# Volume per atom and density for a set of crystals of space group P4/mmm that contain oxygen

Listed below are 17 crystals of space group P4/mmm that contain oxygen together with their volume per atom and density, as calculated in UPET at the PET-MAD-S 1.6 level. The mean atomic mass in the table is not a calculated result. It follows directly from the chemical formula. Bear in mind that such calculations say nothing about whether each of these crystals can be made. Some are known only on paper.

| crystal | mean atomic mass (u) | volume per atom (Å³) | density (g/cm³) |
|---|---|---|---|
| Li4SO | 12.64 | 11.44 | 1.83 |
| Li5CuSO2 | 18.03 | 12.35 | 2.43 |
| CrMoO6 | 30.49 | 12.68 | 3.99 |
| CaCuO2 | 33.91 | 11.60 | 4.85 |
| Sr2TiNbO6 | 41.20 | 12.59 | 5.43 |
| La2ScAlO6 | 44.58 | 11.99 | 6.17 |
| Sr2TiTaO6 | 50.01 | 12.58 | 6.60 |
| Ba2ZrTiO6 | 50.97 | 13.82 | 6.12 |
| KNb2BiO6 | 52.99 | 13.01 | 6.76 |
| Ba2TiSnO6 | 53.72 | 13.45 | 6.63 |
| K2TaBiO6 | 56.41 | 13.65 | 6.86 |
| Sr2HfSnO6 | 56.84 | 13.68 | 6.90 |
| SrCaHf2O6 | 58.07 | 13.75 | 7.01 |
| Ba2HfTaO6 | 73.01 | 14.12 | 8.59 |
| HfTiPb2O6 | 73.68 | 13.18 | 9.28 |
| Ba2HfPbO6 | 75.63 | 15.19 | 8.27 |
| ZrHf2Pb3O9 | 80.92 | 14.17 | 9.48 |

Of the crystals listed, Ba2HfPbO6 has the largest volume per atom (15.19 Å³) and Li4SO the smallest (11.44 Å³). There is a tendency, rather than a strict rule, for a higher mean atomic mass to accompany a larger volume per atom. The trend does not hold for HfTiPb2O6 and Ba2ZrTiO6. Although the mean atomic mass of HfTiPb2O6 is higher (73.68 u against 50.97 u), its volume per atom of 13.18 Å³ is smaller than the 13.82 Å³ of Ba2ZrTiO6. The mean volume per atom is 14.02 Å³ among the 6 crystals that contain hafnium and 12.65 Å³ among those that do not.